How crystals that contain titanium compare in band gaps

For 7 crystals that contain titanium, we calculated the band gaps. The calculations used RPBE and were carried out in PySCF 2.15.1. These calculations start from structures relaxed with r2SCAN. The mean atomic mass needs no simulation. Each formula determines it. Band gaps calculated with RPBE usually come out smaller than measured ones.

| crystal | band gap (eV) | mean atomic mass (u) |
|---|---|---|
| TiSiC2 (P3m1) | 1.219 | 25.0 |
| BaTiAl2O6 (R32) | 1.573 | 33.5 |
| Zr3TiPd4Sn4 (P-43m) | 0.505 | 101.8 |
| PbTiO3 (cubic perovskite) | 1.657 | 60.6 |
| TiPdSn (half-Heusler) | 0.507 | 91.0 |
| ZrTiPd2Sn2 (P-4m2) | 0.499 | 98.2 |
| ZrTi3Pd4Sn4 (P-43m) | 0.504 | 94.6 |

PbTiO3 has the largest band gap in the table. The smallest belongs to ZrTiPd2Sn2. As a rule, the mean atomic mass is lower where the band gap is larger. PbTiO3 and TiSiC2 break the pattern. The band gap of PbTiO3, 1.657 eV, is larger than the 1.219 eV of TiSiC2. Even so, its mean atomic mass is higher: 60.6 u against 25.0 u. The mean band gap comes to 0.504 eV for the 4 crystals that contain palladium. It comes to 1.483 eV for all the others.